For 10 crystals that contain nickel, the maximum atomic spin moment and volume per atom were computed with SIESTA using LDA. The values are collected in the table below.

```
crystal       structure  max. spin moment of an atom (μB)  volume per atom (Å³)
NiPt               R-3m                              0.74                12.672
MgCd2NiO4          P3m1                              1.46                13.128
FeNi               Pmm2                              2.46                10.403
Fe2Ni3Au3          Pmmm                              2.84                12.975
MnNiSb     half-Heusler                              3.69                15.967
Ni3Pt2             C2/m                              0.62                12.088
Ni2PdPt2             Cm                              0.68                12.911
Mn2GaNiN         P4/mmm                              1.39                10.254
NiIr3        Cu3Au type                              0.53                13.075
NiPd3        Cu3Au type                              0.76                13.234
```

The volume per atom gives little indication of the maximum atomic spin moment here. Between Fe2Ni3Au3 and Ni2PdPt2, the volume per atom hardly differs (12.975 Å³ compared with 12.911 Å³), while the maximum atomic spin moment differs markedly (2.84 μB compared with 0.68 μB). At the upper end of the volume per atom values stands MnNiSb with 15.967 Å³. The lower end is held by Mn2GaNiN, with 10.254 Å³.